Here we present net spin moment per atom and mean nearest-neighbour distance for 8 films with (11-20) faces, all calculated with LDA in VASP 6.6.1.

| crystal | crystal structure | film | net moment per atom (μB) | mean nearest-neighbour distance (Å) |
|---|---|---|---|---|
| NaFeO2(11-20) | R-3m | 5.7 Å | 0.526 | 1.952 |
| LaNdO3(11-20) | P3m1 | 3.8 Å | 0.600 | 2.184 |
| CrCuSe2(11-20) | R3m | 3.6 Å | 0.750 | 2.327 |
| CoAg(11-20) | WC type | 5.3 Å | 0.804 | 2.369 |
| NiPt(11-20) | R-3m | 6.7 Å | 0.458 | 2.483 |
| MnTe(11-20) | NiAs type | 6.1 Å | 1.303 | 2.536 |
| NaSmS2(11-20) | R-3m | 4.0 Å | 1.250 | 2.613 |
| MnSiSb2(11-20) | P3m1 | 4.0 Å | 0.843 | 2.634 |

- MnTe(11-20) shows the largest net spin moment per atom in the table, at 1.303 μB, while NiPt(11-20) shows the smallest, at 0.458 μB.
- Crystals with a larger mean nearest-neighbour distance tend to have a larger net spin moment per atom as well.
- NiPt(11-20) and LaNdO3(11-20) go against this trend: NiPt(11-20) has the larger mean nearest-neighbour distance of the two (2.483 Å against 2.184 Å), yet its net spin moment per atom is smaller (0.458 μB against 0.600 μB).
- A similar mean nearest-neighbour distance does not mean a similar net spin moment per atom: NaSmS2(11-20) and MnSiSb2(11-20) have 2.613 Å and 2.634 Å, but 1.250 μB and 0.843 μB.